For 17 crystals that contain chlorine, the mean nearest-neighbour distances were calculated with PET-MAD-S 1.6 using UPET 0.3.1, and the results are collected in the table below. The mean atomic mass needs no calculation, since it follows from the formula alone.

| crystal | structure | mean nearest-neighbour distance (Å) | mean atomic mass (u) |
|---|---|---|---|
| Li4NCl | R-3m | 2.072 | 12.9 |
| LiAlPCl | P6_3mc | 2.322 | 25.1 |
| ZnSiCl6 | P-3 | 2.251 | 38.3 |
| RbKTiCl6 | F-43m | 2.606 | 42.8 |
| K2SnCl6 | P4/mnc | 2.635 | 45.5 |
| LiCuBrCl | R3m | 2.364 | 46.5 |
| Rb2K3Cl5 | C2/m | 3.269 | 46.5 |
| LiBiCl6 | R-3 | 2.517 | 53.6 |
| K4Br3Cl | Cmmm | 3.377 | 53.9 |
| CsCaCl3 | cubic perovskite | 2.927 | 55.9 |
| Cs2LaTlCl6 | Fm-3m | 3.059 | 82.2 |
| CsCl | zinc blende | 3.343 | 84.2 |
| In2BrCl | P4/mmm | 3.348 | 86.2 |
| BaHfGe2Cl | Cc | 2.702 | 99.3 |
| Cs2SnI4BrCl | I4mm | 3.016 | 111.9 |
| Pb5Br8Cl2 | P4/n | 3.063 | 116.4 |
| CsPbIBrCl | Pmmm | 3.184 | 116.5 |

At the top of the range for mean nearest-neighbour distance is K4Br3Cl, with 3.377 Å. At the bottom is Li4NCl, with 2.072 Å. The mean atomic mass and the mean nearest-neighbour distance broadly move together. A crystal with a higher mean atomic mass will usually have a larger mean nearest-neighbour distance, though not always. Compare BaHfGe2Cl with Rb2K3Cl5: BaHfGe2Cl has the higher mean atomic mass (99.3 u against 46.5 u) but the smaller mean nearest-neighbour distance (2.702 Å against 3.269 Å). The same is true of Cs2SnI4BrCl and K4Br3Cl. With a mean atomic mass of 111.9 u, Cs2SnI4BrCl sits above K4Br3Cl at 53.9 u, yet the mean nearest-neighbour distance of Cs2SnI4BrCl (3.016 Å) is smaller than that of K4Br3Cl (3.377 Å). LiBiCl6 and K4Br3Cl have nearly the same mean atomic mass (53.6 u and 53.9 u), but clearly different values of mean nearest-neighbour distance: 2.517 Å and 3.377 Å.